### Films with (110) faces that contain tungsten: surface energy and mean nearest-neighbour distance

For this part of the report we calculated the surface energy and mean nearest-neighbour distance of 10 films with (110) faces that contain tungsten using PET-OMAD-S in UPET, and the results are collected in the table.

```
crystal          crystal structure    film  surface energy (J/m²)  mean nearest-neighbour distance (Å)
Ta2W2Mo3(110)                 C2/m  13.1 Å                    3.4                                2.662
TaW(110)                      Cmme   6.6 Å                    3.3                                2.631
NbW4(110)                   I4/mmm   9.0 Å                    3.2                                2.655
TaW3(110)                    Fm-3m   4.5 Å                    3.2                                2.600
TaWMo(110)                    I4mm  11.2 Å                    3.1                                2.667
TiRh2W(110)                 P4/mmm   9.8 Å                    2.6                                2.590
W2MoSi4Ge2(110)               Imm2   9.3 Å                    2.5                                2.537
WMoSi3Ge(110)                 P4mm   6.9 Å                    2.1                                2.553
WMoN2(110)                    Pmm2   7.0 Å                    1.8                                2.070
WAs(110)                    I4_1md   3.5 Å                    1.5                                2.479
```

The mean nearest-neighbour distance ranges from 2.070 Å for WMoN2(110) up to 2.667 Å for TaWMo(110). Most of the time, the crystals whose surface energy is higher are also the ones whose mean nearest-neighbour distance is larger. This does not hold for TaW(110) and TaWMo(110), though: the surface energy of TaW(110) is higher (3.3 J/m² compared with 3.1 J/m²), yet its mean nearest-neighbour distance is smaller than that of TaWMo(110) (2.631 Å compared with 2.667 Å).